# Results for crystals of space group P-4m2: band gaps

For this sheet I ran HSE06 calculations in VASP on 10 crystals of space group P-4m2. The table gives the resulting band gaps. I took the crystal structures from earlier relaxations with PBE. I obtained the mean atomic mass from the formula of each crystal, not from the calculations.

```
crystal	mean atomic mass (u)	band gap (eV)
Ba3Sr3Pb2S2	115.3	0.0
Sb2AsP	87.4	0.0
HfTiS4	59.1	1.1
HgPbS2	118.0	1.3
ZnCdSe2	83.9	1.7
NaLi2AgS2	34.8	2.7
LuNbO4	55.3	3.1
YNbO4	41.0	3.1
HfSiO4	45.1	3.9
ZrHfO4	55.6	5.9
```

For LuNbO4 the mean atomic mass is 55.3 u, for ZrHfO4 it is 55.6 u, nearly the same value. The band gap, in contrast, is 3.1 eV for LuNbO4 and 5.9 eV for ZrHfO4. In most cases, the crystal with the higher mean atomic mass has the smaller band gap. The tendency does not hold for ZrHfO4 and NaLi2AgS2: although the mean atomic mass of ZrHfO4 (55.6 u) is higher than that of NaLi2AgS2 (34.8 u), the band gap of ZrHfO4 (5.9 eV) is larger than that of NaLi2AgS2 (2.7 eV). The same happens for HgPbS2 and Sb2AsP. Of the two, HgPbS2 has the higher mean atomic mass (118.0 u, compared with 87.4 u for Sb2AsP), and still its band gap, 1.3 eV, is larger than the 0.0 eV I get for Sb2AsP. Split into two groups, the table gives a mean band gap of 4.0 eV for the 4 crystals that contain oxygen and 1.1 eV for all others.